# Results for hydrogen vacancies in crystals that contain hydrogen: outward shift of the neighbours, maximum gap near the Fermi level, maximum shift of a host atom and maximum atomic spin moment

The table lists the outward shift of the neighbours, maximum gap near the Fermi level, maximum shift of a host atom and maximum atomic spin moment of 8 hydrogen vacancies in crystals that contain hydrogen, which we calculate with r2SCAN in the unnamed code.

```
crystal,crystal structure,defect,mean outward shift of neighbours (Å),max. gap near the Fermi level (eV),max. shift of a host atom (Å),max. spin moment of an atom (μB)
LiH3C3N3ClO3,R3m,"H vacancy, cell of 27 atoms",-0.5,3.1,0.49,0.436
MnHO2,P2_1/c,"H vacancy, cell of 31 atoms",0.2,0.4,0.30,3.237
HC2N3,Cmc2_1,"H vacancy, cell of 47 atoms",0.1,3.6,0.15,0.490
LiHO,–,"H vacancy, sheet, cell of 23 atoms",0.1,2.6,0.14,0.763
ZnH2O2,–,"H vacancy, sheet, cell of 34 atoms",0.1,2.7,0.11,0.409
LiH,rock salt,"H vacancy, cell of 53 atoms",0.1,2.0,0.05,0.014
CsCaH3,R-3m,"H vacancy, −1% biaxial strain in the (111) plane, cell of 44 atoms",0.0,2.5,0.04,0.033
MgH2,rutile,"H vacancy, cell of 47 atoms",0.0,2.2,0.03,0.017
```

The H vacancy in LiH3C3N3ClO3 has the largest maximum shift of a host atom in the table (0.49 Å), and the H vacancy in MgH2 has the smallest maximum shift of a host atom (0.03 Å). Crystals with a larger maximum atomic spin moment mostly have a larger maximum shift of a host atom as well. A comparison of the H vacancy in LiHO and the H vacancy in LiH3C3N3ClO3 runs against this tendency. The H vacancy in LiHO has the larger maximum atomic spin moment of the two (0.763 μB against 0.436 μB), while its maximum shift of a host atom (0.14 Å) is smaller than that of the H vacancy in LiH3C3N3ClO3 (0.49 Å). Grouping the 4 crystals that contain oxygen gives a mean maximum shift of a host atom of 0.26 Å. Outside this group the mean is 0.07 Å.